Using PBEsol in VASP, the band gap and surface energy were calculated for 17 films that contain magnesium, and the results are tabulated below.

| crystal | crystal structure | film | band gap (eV) | surface energy (J/m²) |
|---|---|---|---|---|
| MgZn2(10-10) | P6_3/mmc | 8.9 Å | 0.00 | 0.929 |
| LiMgN(001) | Pnma | 5.0 Å | 0.00 | 1.869 |
| Mg3Sn(0001) | P6_3/mmc | 15.6 Å | 0.00 | 0.564 |
| Mg3Bi(111) | Cu3Au type | 13.2 Å | 0.00 | 0.512 |
| MgAg3(100) | I4/mmm | 6.1 Å | 0.00 | 1.116 |
| MgIn2(010) | C2/m | 4.3 Å | 0.00 | 0.705 |
| MgGeN2(11-20) | R-3m | 7.4 Å | 0.33 | 2.249 |
| MgSnN2(11-20) | P3m1 | 6.8 Å | 0.45 | 1.415 |
| MgPbO3(11-20) | R3c | 10.8 Å | 0.87 | 1.220 |
| Mg2AsI(11-20) | R3m | 8.8 Å | 1.33 | 0.300 |
| Mg2CdO3(110) | I4/mmm | 8.9 Å | 1.44 | 0.622 |
| MgTe(110) | rock salt | 4.2 Å | 1.44 | 0.402 |
| MgZn3CdSe5(11-20) | R3m | 8.2 Å | 1.94 | 0.356 |
| Mg2ZnO3(001) | C2/m | 5.7 Å | 2.00 | 1.406 |
| MgSe(10-10) | wurtzite | 11.0 Å | 2.59 | 0.464 |
| MgSiN2(010) | Pna2_1 | 9.7 Å | 2.94 | 2.129 |
| BaMgC2O6(11-20) | R-3m | 7.5 Å | 3.83 | 0.840 |

In this table the surface energy and the band gap show no clear relation. The highest surface energy belongs to MgGeN2(11-20) and the lowest surface energy to Mg2AsI(11-20). Averaged over the 4 crystals that contain nitrogen, the surface energy is 1.915 J/m². The remaining crystals average 0.726 J/m². A similar surface energy does not mean a similar band gap. For MgSnN2(11-20) and Mg2ZnO3(001) the surface energy is 1.415 J/m² and 1.406 J/m², but the band gap is 0.45 eV and 2.00 eV.